We ran SevenNet-l3i5 calculations in SevenNet for 18 crystals of three elements. The table shows the resulting Young's modulus and elastic constant C13.

| crystal | structure | Young's modulus (GPa) | C13 (GPa) |
|---|---|---|---|
| Co2NiRu3 | P4/mmm | 159.74 | 257.94 |
| Co2RhRu | P3m1 | 215.64 | 182.79 |
| VCoB2 | I-4m2 | 324.36 | 173.29 |
| HfVO4 | P-42_1m | 220.56 | 157.85 |
| ThPt2Si2 | Fmmm | 119.10 | 150.46 |
| V2ZnAl | P4/mmm | 108.66 | 149.30 |
| FeRhSi | P-62m | 125.68 | 143.81 |
| PdPtGe | P-62m | 61.93 | 142.48 |
| ZnCd4O5 | R-3m | 103.39 | 103.47 |
| Mn2CoO3 | P-3m1 | 146.43 | 101.61 |
| Nb2CO | R-3m | 82.11 | 98.04 |
| Al4CoAg | R-3m | 73.51 | 80.04 |
| MnZnO2 | P3m1 | 67.09 | 76.36 |
| Co2NiRu2 | R3m | 199.13 | 64.50 |
| CaGaO | P4/nmm | 78.02 | 63.09 |
| ScAgF4 | R-3m | 40.65 | 50.37 |
| Ge2SnPb | R3m | 31.85 | 39.71 |
| Hg7SeS6 | R3m | 36.61 | 35.56 |

The highest Young's modulus in the table belongs to VCoB2, at 324.36 GPa. The lowest belongs to Ge2SnPb, at 31.85 GPa. Crystals with a higher elastic constant C13 mostly have a higher Young's modulus as well.

Compare PdPtGe (elastic constant C13 142.48 GPa, Young's modulus 61.93 GPa) with Co2NiRu2 (elastic constant C13 64.50 GPa, Young's modulus 199.13 GPa). Here the crystal with the higher elastic constant C13 has the lower Young's modulus. Averaged over the 3 crystals that contain vanadium, the Young's modulus is 217.86 GPa. For the rest it is 102.73 GPa.